Overview of the calculated density of states near the Fermi level, mean nearest-neighbour distance and Fermi velocity of crystals of space group P4/mmm

The density of states near the Fermi level, mean nearest-neighbour distance and Fermi velocity reported here for 7 crystals of space group P4/mmm are calculated values. They were obtained with VASP 6.6.1, using SCAN.

```
crystal  DOS within 0.2 eV of the Fermi level (states/eV per atom)  mean nearest-neighbour distance (Å)  mean Fermi velocity (×10⁵ m/s)
Hg2TeS                                                       0.447                                 2.89                            7.23
TaCo2Ru                                                      0.852                                 2.60                            3.53
ScTa                                                         1.002                                 2.85                            3.79
NbTeF2                                                       0.603                                 2.22                            4.37
NbSF2                                                        0.501                                 2.13                            4.72
TiTa                                                         1.378                                 2.75                            3.80
NbSeF2                                                       0.529                                 2.16                            4.64
```

The density of states near the Fermi level does not follow the mean nearest-neighbour distance in any clear way for these crystals. Descending the group in the series NbSF2 2.13 Å, NbSeF2 2.16 Å, NbTeF2 2.22 Å leads to a higher mean nearest-neighbour distance at every step.